Crystals that contain boron: calculated net spin moment per atom and formation energy

Calculations with PBE in VASP have given us the net spin moment per atom and formation energy of 9 crystals that contain boron, which are set out in the table below.

| crystal | net moment per atom (μB) | formation energy (eV/atom) |
|---|---|---|
| LuFeB3C (Pbam) | 0.0 | −0.475 |
| LuVB4 (Pbam) | 0.0 | −0.742 |
| Ta2VRu3B3 (Pmma) | 0.0 | −0.549 |
| Mn3W3B (Fd-3m) | 0.3 | −0.060 |
| MnCoB2 (I-4m2) | 0.4 | −0.433 |
| MgFe2B2 (I4/mmm) | 0.5 | −0.187 |
| Fe2W4B (Fd-3m) | 0.5 | −0.024 |
| Fe2BSb (P2_1) | 0.9 | 0.191 |
| LuMn3NiB (P6/mmm) | 1.0 | −0.189 |

MgFe2B2 and LuMn3NiB have almost the same formation energy (−0.187 eV/atom and −0.189 eV/atom), yet their net spin moment per atom differs clearly, at 0.5 μB and 1.0 μB. On the whole, crystals with a higher formation energy also tend to have a larger net spin moment per atom, although the trend is not without exceptions. This tendency does not hold everywhere. Fe2W4B has a higher formation energy than LuMn3NiB (−0.024 eV/atom against −0.189 eV/atom), yet its net spin moment per atom of 0.5 μB is smaller than the 1.0 μB of LuMn3NiB.